# Crystals that contain zirconium, calculated minimum direct gap, formation energy and volume per atom

Set: 6 crystals that contain zirconium. Quantities: minimum direct gap, formation energy and volume per atom. Source: PBEsol calculations in Quantum ESPRESSO 7.5.

```
crystal             minimum direct gap (eV)  formation energy (eV/atom)  volume per atom (Å³)
ZrHf2TiSe8 (I-42m)                      0.3                       −1.02                22.928
BaSrZr2O6 (Amm2)                        3.5                       −3.37                14.390
BaCaZr2O6 (P4/mmm)                      3.5                       −3.30                14.195
KZr2BiO6 (P4/mmm)                       2.6                       −2.59                13.891
NaLiZrMoO6 (R3)                         2.5                       −2.47                11.657
ZrSiO4 (P2_1)                           2.4                       −2.99                 9.978
```

In most cases, where the minimum direct gap is larger, the formation energy is lower. KZr2BiO6 goes against this. Its minimum direct gap is larger than that of ZrSiO4 (2.6 eV against 2.4 eV). Yet its formation energy is higher (−2.59 eV/atom against −2.99 eV/atom). The formation energy is highest for ZrHf2TiSe8 and lowest for BaSrZr2O6. The two values are −1.02 eV/atom and −3.37 eV/atom.